Each of the 11 crystals that contain aluminium in the table was calculated with SevenNet-l3i5 in SevenNet, and the columns give the resulting elastic constant C11, Debye temperature and bulk modulus.

| crystal | structure | C11 (GPa) | elastic Debye temperature (K) | bulk modulus (GPa) |
|---|---|---|---|---|
| ScAlCdTe4 | I-4 | 32 | 153.4 | 22.1 |
| AlInBiAs | R3m | 59 | 171.1 | 40.7 |
| MgAl2Se4 | spinel | 80 | 288.8 | 64.9 |
| Al2BiP | R-3m | 101 | 250.4 | 66.8 |
| Al3GaSb2P2 | P-4m2 | 101 | 310.7 | 59.1 |
| ZrAl3 | Cu3Au type | 138 | 333.1 | 102.0 |
| LaAlSe3 | cubic perovskite | 144 | 301.7 | 76.5 |
| Al5CuRu | P-6m2 | 161 | 355.5 | 119.3 |
| TiAl3N4 | P-43m | 210 | 678.2 | 153.2 |
| AlW6Si | Pm-3 | 376 | 302.5 | 245.4 |
| NbAlO4 | I4_1/a | 418 | 435.6 | 209.6 |

The Debye temperature ranges from 153.4 K for ScAlCdTe4 to 678.2 K for TiAl3N4. Where the elastic constant C11 is higher, the Debye temperature is usually higher too. The tendency does not hold for LaAlSe3 and Al3GaSb2P2. With 144 GPa against 101 GPa, LaAlSe3 leads in elastic constant C11, while its Debye temperature of 301.7 K is lower than the 310.7 K of Al3GaSb2P2. These calculations do not show whether all of these crystals can be made, and some exist only on paper.